Volume per atom and density computed for crystals that contain barium

Calculations with PBE in VASP 6.6.1 gave the volume per atom and density of the 10 crystals that contain barium listed here. The mean atomic mass listed for each crystal followed from its formula and was not computed.

| crystal | structure | mean atomic mass (u) | volume per atom (Å³) | density (g/cm³) |
|---|---|---|---|---|
| K2BaH3 | P-3m1 | 36.4 | 23.79 | 2.542 |
| BaZnSbF | P4/nmm | 85.9 | 25.01 | 5.701 |
| BaTlN | P3m1 | 118.6 | 31.12 | 6.327 |
| BaCaBr4 | F-43m | 82.8 | 34.04 | 4.041 |
| CsBa3C3 | Pm-3m | 83.0 | 34.69 | 3.973 |
| BaY3Si | Pm-3m | 86.4 | 35.56 | 4.036 |
| Ba4AlAs | F-43m | 108.5 | 41.46 | 4.347 |
| BaP | P6/mmm | 84.2 | 42.89 | 3.258 |
| BaTe | Pmc2_1 | 132.5 | 44.72 | 4.919 |
| BaTl | rock salt | 170.9 | 47.76 | 5.940 |

The density ranged from 2.542 g/cm³ for K2BaH3 to 6.327 g/cm³ for BaTlN. The table showed a tendency for crystals of higher mean atomic mass to have a higher density. Compared with BaZnSbF, Ba4AlAs had a higher mean atomic mass, 108.5 u against 85.9 u, but a lower density, 4.347 g/cm³ against 5.701 g/cm³, contrary to the tendency. The volume per atom was 41.46 Å³ for Ba4AlAs and 25.01 Å³ for BaZnSbF. This difference accounted for Ba4AlAs being the less dense crystal despite its heavier atoms. Although the mean atomic mass of BaZnSbF (85.9 u) was close to that of BaY3Si (86.4 u), the density differed markedly between them, 5.701 g/cm³ against 4.036 g/cm³.